# Table of Poisson's ratio and density for crystals of space group P4/mmm that contain phosphorus

Using UPET with PET-OMAD-S, we computed Poisson's ratio and density for 15 crystals of space group P4/mmm that contain phosphorus. The values follow.

| crystal | Poisson's ratio | density (g/cm³) |
|---|---|---|
| LaScP2 | 0.307 | 4.430 |
| La2PS | 0.347 | 5.491 |
| Y2PS | 0.264 | 4.722 |
| Na2Mg3P2S | 0.263 | 2.349 |
| Al2AsP | 0.333 | 3.903 |
| In2Pt8P | 0.371 | 17.558 |
| Sc2SbP | 0.273 | 4.701 |
| AlPt5P | 0.348 | 16.622 |
| La2PTe | 0.368 | 6.068 |
| Y2SbP | 0.255 | 5.385 |
| TaNbP2 | 0.365 | 8.797 |
| CaMg2PN | 0.184 | 2.714 |
| Sn2AsP | 0.290 | 6.437 |
| La2PSe | 0.351 | 5.933 |
| Y2AsP | 0.238 | 5.136 |

The Poisson's ratio spans from 0.184 for CaMg2PN to 0.371 for In2Pt8P. Broadly, a crystal with a higher Poisson's ratio also has a higher density. Compared with Y2SbP, Al2AsP has a higher Poisson's ratio (0.333, 0.255) and still a lower density (3.903 g/cm³, 5.385 g/cm³). Compared with Y2AsP, LaScP2 too has a higher Poisson's ratio (0.307 to 0.238) and yet a lower density (4.430 g/cm³ to 5.136 g/cm³).